This table covers 11 crystals of four elements. The mean nearest-neighbour distance and formation energy shown for each were computed with PBEsol, and the runs were done in GPAW 26.7.0.

```
crystal,structure,mean nearest-neighbour distance (Å),formation energy (eV/atom)
CaY4CdSe8,F-43m,2.7412,-1.691
Cs2GeSnBr6,P4/m,2.9721,-1.311
Rb2GaAuCl6,Fm-3m,2.6603,-1.282
CsCdI2Br,Fmmm,3.0888,-1.180
Sc4Cu4Se7S,Imm2,2.4081,-0.970
ZrVTeS7,P1,2.3013,-0.678
Ni3Pd2IrSi3,Amm2,2.3226,-0.635
ZrTiSi2Ge2,C2,2.6305,-0.585
Cr4GaSiC2,P-6m2,2.1003,-0.221
Si5Ge3SnC3,Cm,2.0452,0.291
Mn2FeAs6C6,P-31m,1.8714,1.399
```

- The mean nearest-neighbour distance and the formation energy tend to move in opposite directions, so a larger mean nearest-neighbour distance usually comes with a lower formation energy.
- The trend does not hold for CsCdI2Br and CaY4CdSe8. With 3.0888 Å against 2.7412 Å, CsCdI2Br has the larger mean nearest-neighbour distance, and still its formation energy, at −1.180 eV/atom, is higher than that of CaY4CdSe8, at −1.691 eV/atom.
- The mean nearest-neighbour distance spans from 1.8714 Å for Mn2FeAs6C6 to 3.0888 Å for CsCdI2Br.